This table holds calculated values of the formation energy and band gap for 10 crystals of space group P3m1. The calculations were done in CP2K at the LDA level.

| crystal | formation energy (eV/atom) | band gap (eV) |
|---|---|---|
| MgZnS2 | -1.16 | 2.26 |
| Al2InN3 | -1.13 | 1.33 |
| AlGa5N6 | -0.97 | 2.24 |
| Zn3Se2S | -0.76 | 1.30 |
| Al3SbP2 | -0.42 | 0.23 |
| InAgSe2 | -0.29 | 0.00 |
| AlGa7Sb4As4 | -0.20 | 0.00 |
| Ge3Pb | 0.17 | 0.00 |
| Si11C | 0.17 | 0.00 |
| Si5C | 0.28 | 0.00 |

Crystals with a higher formation energy mostly have a smaller band gap, although this is a tendency rather than a strict rule. Not every pair follows this. Although AlGa5N6 has a higher formation energy than Al2InN3 (-0.97 eV/atom against -1.13 eV/atom), its band gap is larger (2.24 eV against 1.33 eV).